### Results on electron affinity and minimum direct gap for single layers

Listed here are 9 single layers with their electron affinity and minimum direct gap, each obtained from an SCAN calculation in VASP 6.6.1. All structures come from an earlier relaxation with rev-vdW-DF2.

| crystal | electron affinity (eV) | minimum direct gap (eV) |
|---|---|---|
| MoO3 | 6.96 | 2.9 |
| SnBiSbTe4 | 4.34 | 0.8 |
| MoTe2 | 3.77 | 1.2 |
| WSe2 | 3.59 | 1.7 |
| Ge2SeS | 3.31 | 1.6 |
| SnO | 2.83 | 3.2 |
| GeC | 2.77 | 2.3 |
| SnPbO2 | 1.98 | 3.0 |
| BN | 0.84 | 5.3 |

In general, the electron affinity is smaller where the minimum direct gap is larger, with some exceptions. The trend does not hold for MoO3 and Ge2SeS. Although MoO3 has the larger minimum direct gap (2.9 eV against 1.6 eV), its electron affinity is larger: 6.96 eV against 3.31 eV. At 5.3 eV, the minimum direct gap of BN is the largest in the set, while SnBiSbTe4 comes lowest with 0.8 eV.